# Maximum atomic spin moment, degree of spin polarisation near the Fermi level and formation energy of crystals that contain copper

The maximum atomic spin moment, degree of spin polarisation near the Fermi level and formation energy of 10 crystals that contain copper were calculated with PBE in SIESTA and are gathered in the table that follows.

\begin{tabular}{lrrr}
\hline
crystal & max. spin moment of an atom (μB) & degree of spin polarisation (\%) & formation energy (eV/atom) \\
\hline
CoCu3 (Cu3Au type) & 1.436 & 75 & 0.1955 \\
CoCu (NiAs type) & 1.623 & 67 & 0.1531 \\
CoCu (WC type) & 1.647 & 67 & 0.1564 \\
CoCu2Ag (P4/mmm) & 1.654 & 68 & 0.2062 \\
Co2NiCu3 (P-3m1) & 1.660 & 61 & 0.0579 \\
Co3Cu2Ru (P3m1) & 1.661 & 27 & 0.1228 \\
CoNiCu (P3m1) & 1.664 & 69 & 0.0636 \\
Co2Cu (P4/mmm) & 1.752 & 81 & 0.8520 \\
Fe2NiCu (P3m1) & 2.599 & 57 & 0.0760 \\
MnAlInCu (P4mm) & 2.811 & 18 & -0.0217 \\
\hline
\end{tabular}

As a rule, though with exceptions, a crystal whose formation energy is higher also has a higher degree of spin polarisation near the Fermi level. Among the crystals that break the pattern are CoCu (NiAs type) and CoNiCu, where a higher formation energy for CoCu (NiAs type) (0.1531 eV/atom against 0.0636 eV/atom) goes with a lower degree of spin polarisation near the Fermi level (67 % against 69 %). At 0.8520 eV/atom, the formation energy of Co2Cu is the highest listed, whereas that of MnAlInCu, at -0.0217 eV/atom, is the lowest.